**Films with (11-20) faces that contain carbon: mean nearest-neighbour distance and work function**

The table holds mean nearest-neighbour distance and work function for 14 films with (11-20) faces that contain carbon. The values come from PBE calculations run in GPAW 26.7.0.

| crystal | crystal structure | film | mean nearest-neighbour distance (Å) | work function (eV) |
|---|---|---|---|---|
| GeSiC2(11-20) | R3m | 6.4 Å | 1.703 | 4.7 |
| GeC(11-20) | R-3m | 9.8 Å | 1.740 | 4.5 |
| MoSi3C4(11-20) | P3m1 | 4.7 Å | 1.843 | 4.8 |
| MoSiC2(11-20) | P6_3mc | 7.8 Å | 1.900 | 4.6 |
| TaSiC2(11-20) | P6_3mc | 4.8 Å | 1.902 | 4.2 |
| SiSnC2(11-20) | P3m1 | 5.0 Å | 1.919 | 4.8 |
| ZrSiC2(11-20) | R3m | 5.0 Å | 1.940 | 3.6 |
| Si3C(11-20) | R3m | 5.1 Å | 1.990 | 5.0 |
| TiMoC(11-20) | P3m1 | 4.5 Å | 2.039 | 3.5 |
| SiGePbC(11-20) | R3m | 7.7 Å | 2.063 | 4.2 |
| Nb2C(11-20) | CdI2 type | 4.7 Å | 2.098 | 3.4 |
| TaC(11-20) | – | 8 Å, Ta at the surface | 2.155 | 4.0 |
| ScTaC2(11-20) | R-3m | 4.8 Å | 2.171 | 3.9 |
| Zr2CN(11-20) | R-3m | 8.2 Å | 2.214 | 3.1 |

Crystals with a larger work function mostly have a smaller mean nearest-neighbour distance. Si3C(11-20) goes against this: its work function is larger than that of GeC(11-20) (5.0 eV against 4.5 eV), yet its mean nearest-neighbour distance is larger (1.990 Å against 1.740 Å).

SiGePbC(11-20) has a larger work function than ZrSiC2(11-20) (4.2 eV against 3.6 eV), yet a larger mean nearest-neighbour distance (2.063 Å against 1.940 Å). This pair is a further exception. Averaged over the 8 crystals that contain silicon, the work function is 4.5 eV. For the remaining crystals it is 3.7 eV.